This table gives calculated mean nearest-neighbour distance, minimum direct gap and density for 14 crystals of three elements. The calculations used optB88-vdW and were run in CP2K. Unlike the other columns, the mean atomic mass is derived from the formula rather than from the calculations.

```
crystal          structure  mean atomic mass (u)  mean nearest-neighbour distance (Å)  minimum direct gap (eV)  density (g/cm³)
Y2AlN3                Immm                 41.14                                 2.24                     1.25            5.280
HfSnO4              I4_1/a                 60.20                                 2.03                     3.13            8.636
ZnSnP2               P-4m2                 61.51                                 2.45                     0.37            4.331
ZrRuN2                R-3m                 55.08                                 2.21                     0.70            8.514
GeSnTe2             Pmn2_1                111.63                                 2.91                     0.52            5.680
CaSnO3    cubic perovskite                 41.36                                 2.20                     2.07            5.093
Ge3SnO8                 P2                 38.72                                 1.91                     1.11            6.248
AlB7Sb8               Pmm2                 67.30                                 2.21                     0.28            4.465
WSeS                 P-3m1                 98.29                                 2.47                     1.67            8.155
NbSbF8                Cmmm                 36.67                                 1.97                     2.42            4.229
TiGeO4                Cmmm                 30.75                                 1.93                     1.15            4.972
GaInSe2              P-3m1                 85.62                                 2.61                     0.17            5.011
Sn3Se2S4             P-3m1                 71.37                                 2.68                     0.59            4.771
YGa2N3                Immm                 45.06                                 2.16                     0.68            6.406
```

There is a general tendency for the mean nearest-neighbour distance to be larger when the mean atomic mass is higher. Compared with Y2AlN3, HfSnO4 has a higher mean atomic mass (60.20 u versus 41.14 u) but a smaller mean nearest-neighbour distance (2.03 Å versus 2.24 Å), contrary to the general pattern. The largest mean nearest-neighbour distance belongs to GeSnTe2 (2.91 Å), the smallest to Ge3SnO8 (1.91 Å).